## Films that contain carbon with their calculated mean nearest-neighbour distance, work function, density of states near the Fermi level and surface energy

This table gives calculated mean nearest-neighbour distance, work function, density of states near the Fermi level and surface energy for 7 films that contain carbon. The method is PBEsol, and the calculations were done in GPAW.

\begin{tabular}{lrrrrrr}
\hline
crystal & crystal structure & film & mean nearest-neighbour distance (Å) & work function (eV) & DOS within 0.2 eV of the Fermi level (states/eV per atom) & surface energy (J/m²) \\
\hline
ZrTa2C3(10-10) & P-3m1 & 8.3 Å & 2.087 & 4.5 & 0.34 & 4.0 \\
CaCO(100) & I4mm & 9.0 Å & 1.645 & 2.7 & 0.54 & 0.6 \\
Sc3CoC4(010) & Immm & 10.7 Å & 1.818 & 3.9 & 0.53 & 2.6 \\
TiMoC2(11-20) & R-3m & 9.1 Å & 2.088 & 4.2 & 0.42 & 3.2 \\
Si3C(110) & Imm2 & 16.1 Å & 1.896 & 4.5 & 0.17 & 1.5 \\
Ta2VC3(010) & Immm & 8.7 Å & 2.080 & 3.8 & 0.38 & 1.7 \\
Si2GeSnC2(010) & Cm & 5.1 Å & 1.986 & 5.0 & 0.40 & 1.5 \\
\hline
\end{tabular}

Where the mean nearest-neighbour distance is larger, the surface energy is mostly higher too. Not every crystal fits. Si2GeSnC2(010) has the larger mean nearest-neighbour distance (1.986 Å, against 1.818 Å for Sc3CoC4(010)) but the lower surface energy (1.5 J/m², against 2.6 J/m²). At one end of the mean nearest-neighbour distance column stands TiMoC2(11-20) with 2.088 Å. At the other end stands CaCO(100) with 1.645 Å.